Crystals that contain lithium: elastic constant C12, elastic constant C11, elastic constant C33 and formation energy

Values of elastic constant C12, elastic constant C11, elastic constant C33 and formation energy for 13 crystals that contain lithium follow. They were calculated with SevenNet-l3i5 in SevenNet 0.13.0.

| crystal | structure | C12 (GPa) | C11 (GPa) | C33 (GPa) | formation energy (eV/atom) |
|---|---|---|---|---|---|
| Li2NbBiS6 | R-3 | 10.1 | 34 | 38.52 | -0.582 |
| Li5Bi | R32 | 20.9 | 36 | 39.91 | -0.315 |
| Li2NbSbS6 | R-3 | 18.6 | 54 | 58.42 | -0.595 |
| Li4Mg2SnPb | R-3m | 26.7 | 58 | 62.61 | -0.285 |
| LiBiO2 | R-3m | 75.7 | 147 | 101.45 | -1.329 |
| Li2NbAsO6 | R3 | 98.2 | 206 | 102.64 | -1.964 |
| K2LiOs2O6 | R-3 | 59.1 | 112 | 116.62 | -1.262 |
| LiAl2Cu2 | P4/nmm | 68.5 | 47 | 124.40 | -0.090 |
| LiBiO3 | R-3c | 64.8 | 175 | 133.78 | -1.184 |
| Sr3LiNbO6 | R-3c | 74.8 | 162 | 165.24 | -2.724 |
| Sr3LiSbO6 | R-3c | 70.7 | 159 | 172.87 | -2.402 |
| Sr3LiTaO6 | R-3c | 75.4 | 166 | 173.45 | -2.829 |
| Li2NbBiO6 | R-3 | 67.6 | 210 | 181.31 | -1.815 |

At -0.090 eV/atom, the formation energy of LiAl2Cu2 is the highest formation energy in the table. At -2.829 eV/atom, that of Sr3LiTaO6 is the lowest formation energy. Where the elastic constant C11 is higher, the formation energy is mostly lower. LiBiO3 is an exception: its elastic constant C11 is higher than that of Sr3LiSbO6 (175 GPa against 159 GPa), yet its formation energy is higher (-1.184 eV/atom against -2.402 eV/atom). The 3 crystals that contain strontium have a mean formation energy of -2.652 eV/atom, the others one of -0.942 eV/atom.